**Calculated effective hole mass and longitudinal speed of sound of elemental crystals**

In this exercise we examine 7 elemental crystals. The table reports their effective hole mass and longitudinal speed of sound, each calculated with PBEsol as implemented in VASP.

```
crystal  structure  hole mass (mₑ)  longitudinal speed of sound (km/s)
C             Ia-3            0.48                              17.592
C         P6_3/mmc            0.45                              18.123
C          diamond            0.34                              18.023
Si        P6_3/mmc            0.29                               8.669
B             R-3m            0.28                              13.986
Si         diamond            0.22                               8.701
Se          P3_121            0.21                               3.183
```

Among these crystals, C (Ia-3) has the largest effective hole mass and Se the smallest. A general tendency may be observed here: the higher the longitudinal speed of sound, the larger, as a rule, the effective hole mass. Consider, as a counterexample, C (P6_3/mmc) and C (Ia-3). The longitudinal speed of sound is 18.123 km/s for C (P6_3/mmc) and 17.592 km/s for C (Ia-3), whereas the effective hole mass is 0.45 mₑ and 0.48 mₑ, so the effective hole mass of C (P6_3/mmc) is smaller despite its higher longitudinal speed of sound. The crystals C (P6_3/mmc) and C (diamond) have nearly the same longitudinal speed of sound (18.123 km/s and 18.023 km/s) but clearly different effective hole masses (0.45 mₑ and 0.34 mₑ). If we separate the 3 crystals that contain carbon from the rest, we find a mean effective hole mass of 0.42 mₑ for them and of 0.25 mₑ for the others.